For 13 crystals of space group Cm, the table gives density and maximum zone-centre phonon frequency without LO shift. The values come from MACE-MPA-0 calculations that I run in MACE 0.3.16.

```
crystal     density (g/cm³)  max. phonon at Γ, no LO shift (cm⁻¹)
Zr3GeSn2               7.37                                   221
Ga3InSbAs3             5.22                                   242
Ni3Cu5                 8.87                                   249
AlGaIn3Sb5             5.22                                   287
Ru8Si7Ge               8.00                                   383
Co5Pd3Si8              6.80                                   389
HfGeSn2P4              4.72                                   394
Y3Sc2AlN6              5.04                                   613
Sc2Ga3InN6             5.98                                   614
TaSi5SnC5              5.43                                   744
K3TaNb2O9              5.15                                   813
Sc2NbSbO8              4.23                                   835
Sc2SiSnO7              3.96                                   984
```

Sc2SiSnO7 has the lowest density, 3.96 g/cm³, and Ni3Cu5 the highest, 8.87 g/cm³. As a rule, though not a strict one, a crystal with a higher maximum zone-centre phonon frequency without LO shift has a lower density. Against this tendency, Co5Pd3Si8 has a higher maximum zone-centre phonon frequency without LO shift than Ga3InSbAs3 (389 cm⁻¹ against 242 cm⁻¹) and yet a higher density (6.80 g/cm³ against 5.22 g/cm³). I find the same kind of exception when I compare TaSi5SnC5 with HfGeSn2P4. With 744 cm⁻¹ against 394 cm⁻¹, TaSi5SnC5 has the higher maximum zone-centre phonon frequency without LO shift, and still its density is higher: 5.43 g/cm³, where HfGeSn2P4 gives 4.72 g/cm³. The maximum zone-centre phonon frequency without LO shift hardly separates Co5Pd3Si8 (389 cm⁻¹) from HfGeSn2P4 (394 cm⁻¹), while the density does: 6.80 g/cm³ for Co5Pd3Si8, 4.72 g/cm³ for HfGeSn2P4. Of the crystals in the table, 3 contain oxygen. Their mean density is 4.45 g/cm³, against 6.26 g/cm³ for the others. Keep in mind that calculations like these say nothing about whether each crystal can be made. Some exist only on paper.